**Maximum atomic spin moment and band gap in a set of sheets that contain iodine**

This table holds calculated maximum atomic spin moment and band gap for 11 sheets that contain iodine. The method was HSE06, run in VASP. Structural relaxation was done first, with PBEsol, not with the method used for the values here.

\begin{tabular}{lrr}
\hline
crystal & max. spin moment of an atom (μB) & band gap (eV) \\
\hline
Na2ReIBr5 & 2.655 & 2.7 \\
FeI2 & 3.551 & 0.0 \\
Na2ReI6 & 2.674 & 2.4 \\
CrGaS2I2 & 3.022 & 1.6 \\
CrIO & 2.945 & 1.8 \\
FeICl & 3.582 & 0.0 \\
Na2ReI3Br3 & 2.663 & 2.5 \\
CoI2 & 1.277 & 0.0 \\
Na2ReI4Br2 & 2.667 & 2.5 \\
MnICl & 4.530 & 3.0 \\
NiI2 & 1.463 & 2.3 \\
\hline
\end{tabular}

Of all the crystals here, MnICl has the largest maximum atomic spin moment: 4.530 μB. At the other end sits CoI2, with 1.277 μB. There is no clear link between band gap and maximum atomic spin moment in this table.